A look at defect formation energy, outward shift of the neighbours and maximum shift of a host atom in gallium vacancies in crystals that contain arsenic

For 9 gallium vacancies in crystals that contain arsenic, the defect formation energy, outward shift of the neighbours and maximum shift of a host atom listed here come from calculations with SevenNet-0, carried out in SevenNet.

| crystal | crystal structure | defect | defect formation energy (eV) | mean outward shift of neighbours (Å) | max. shift of a host atom (Å) |
|---|---|---|---|---|---|
| Ga2AsP | R3m | Ga vacancy (next to 1 As and 3 P), cell of 27 atoms | 2.696 | -0.2 | 0.41 |
| GaInAsP | R3m | Ga vacancy, cell of 27 atoms | 2.237 | -0.3 | 0.33 |
| AlGa2As3 | Cm | Ga vacancy (site 2 of 4), cell of 23 atoms | 2.174 | -0.3 | 0.26 |
| Al4Ga3AsP6 | R3m | Ga vacancy (next to 3 As and 1 P), cell of 55 atoms | 1.969 | -0.3 | 0.33 |
| GaAs | zinc blende | Ga vacancy, cell of 31 atoms | 1.938 | -0.3 | 0.29 |
| Ga2In3As5 | Cm | Ga vacancy (site 2 of 2), cell of 29 atoms | 1.859 | -0.2 | 0.29 |
| GaAlAs2 | P2/m | Ga vacancy, cell of 31 atoms | 1.287 | 0.3 | 1.21 |
| Al3GaSb3As | R3m | Ga vacancy, cell of 31 atoms | 1.232 | -0.2 | 0.31 |
| Ga5SbAs4 | R3m | Ga vacancy (site 3 of 5), cell of 29 atoms | 0.908 | -0.3 | 0.35 |

Comparing the defect formation energy with the outward shift of the neighbours reveals no obvious pattern among these crystals. At one end of the range stands the Ga vacancy in Ga2AsP, whose defect formation energy of 2.696 eV is the highest here. At the other end is the Ga vacancy in Ga5SbAs4, with 0.908 eV. Taken as a group, the 3 crystals that contain phosphorus reach an average defect formation energy of 2.301 eV, whereas the rest average 1.566 eV.